Crystals that contain nitrogen: density and bulk modulus

For 10 crystals that contain nitrogen, we calculate the density and bulk modulus with PBE, running the calculations in VASP, and collect the results in the table below. The mean atomic mass does not come from the calculations. It follows directly from the chemical formula.

| crystal | mean atomic mass (u) | density (g/cm³) | bulk modulus (GPa) |
|---|---|---|---|
| WMo3N4 (P-6m2) | 66.0 | 10.772 | 351.5 |
| Li2PbAsN (P4/mmm) | 62.0 | 6.267 | 60.3 |
| La4As3N (Pm-3m) | 99.3 | 6.033 | 70.9 |
| Sc3InN4 (P4/mmm) | 38.2 | 5.315 | 187.2 |
| Y2AlN3 (Immm) | 41.1 | 5.302 | 167.2 |
| Y2Sc3N5 (Immm) | 38.3 | 4.938 | 177.7 |
| ScGa2N3 (P6_3mc) | 37.7 | 4.917 | 153.1 |
| MgSnN2 (R3m) | 42.8 | 4.907 | 113.9 |
| Sc3GaN4 (P4/mmm) | 32.6 | 4.837 | 195.4 |
| Ca2HN (P-3m1) | 23.8 | 2.399 | 47.6 |

The highest bulk modulus belongs to WMo3N4 (351.5 GPa) and the lowest to Ca2HN (47.6 GPa). This set of crystals reveals no clear connection between the bulk modulus and the density.

PBE typically overestimates volumes a little, so its densities fall slightly below measured values.